**Crystals that contain oxygen: band gap and effective electron mass**

Calculations with SCAN+rVV10 in VASP gave the band gap and effective electron mass shown here. The set covers 8 crystals that contain oxygen. The crystal structures were relaxed beforehand with HSE06.

```
crystal	structure	band gap (eV)	electron mass (mₑ)
Zn4SiGe3O12	R3	2.8	0.3
Zn4Si3GeO12	R3	3.8	0.3
Sr4Cu4Se2SOF4	I4mm	1.0	0.3
Al2O3	R-3c	7.1	0.4
Bi2SeO6	Ccce	2.6	0.5
Sr2ScBiO6	R-3	2.8	0.6
Ca2PtO4	Pbam	1.5	0.9
YVO4	I4_1/amd	3.4	1.1
```

Sorting by effective electron mass does not sort the band gap in any clear way.